## Crystals that contain germanium: formation energy, Young's modulus and volume per atom

For 17 crystals that contain germanium, the formation energy, Young's modulus and volume per atom were calculated with PET-OMat-S, using UPET. The results are gathered in the table below.

```
crystal      structure  formation energy (eV/atom)  Young's modulus (GPa)  volume per atom (Å³)
Ge4TeSe2S5          Cm                     −0.1241                     27                22.150
SrEuSi3Ge         Imm2                     −0.4395                     79                22.682
NiGe         NiAs type                     −0.2695                     80                14.147
Si5Ge5Pb2         P3m1                      0.1956                     80                25.058
CaLaPd4Ge4        C2/m                     −0.7803                     81                19.595
Si4Ge5Sn         I-4m2                      0.0559                    107                23.369
Pd3Pt3SiGe2        P-6                     −0.5573                    125                15.483
Pd3Pt3Si2Ge      P-62m                     −0.6218                    131                15.163
Ge4C              C2/m                      0.3668                    134                18.529
Fe6SiGe2         P-62m                     −0.1662                    135                12.326
Co6GeSnC2       P4/mmm                     −0.0011                    138                10.896
CoGe2           rutile                     −0.0818                    145                17.031
V12Si2GeSn        Fm-3                     −0.3227                    146                13.729
Ni6SiGe2           P-6                     −0.3760                    171                11.677
SiGe3Pb4C8       I-4m2                      0.9466                    216                14.960
Ru2SiGe         P2_1/m                     −0.3844                    229                14.330
ZnGeN2           I-42d                     −0.2448                    237                11.721
```

If we compare the Young's modulus with the volume per atom, we see a general tendency for a higher Young's modulus to come with a smaller volume per atom. We should not read too much into this tendency. For Ge4C the Young's modulus is 134 GPa and for NiGe it is 80 GPa, so Ge4C has the higher Young's modulus. Its volume per atom, however, is larger, at 18.529 Å³ against 14.147 Å³. The same kind of exception appears for Ru2SiGe and Co6GeSnC2. Although the Young's modulus of Ru2SiGe (229 GPa) is higher than that of Co6GeSnC2 (138 GPa), the volume per atom of Ru2SiGe (14.330 Å³) is larger than that of Co6GeSnC2 (10.896 Å³). Among the crystals in the table, Si5Ge5Pb2 has the largest volume per atom (25.058 Å³), and Co6GeSnC2 has the smallest volume per atom (10.896 Å³).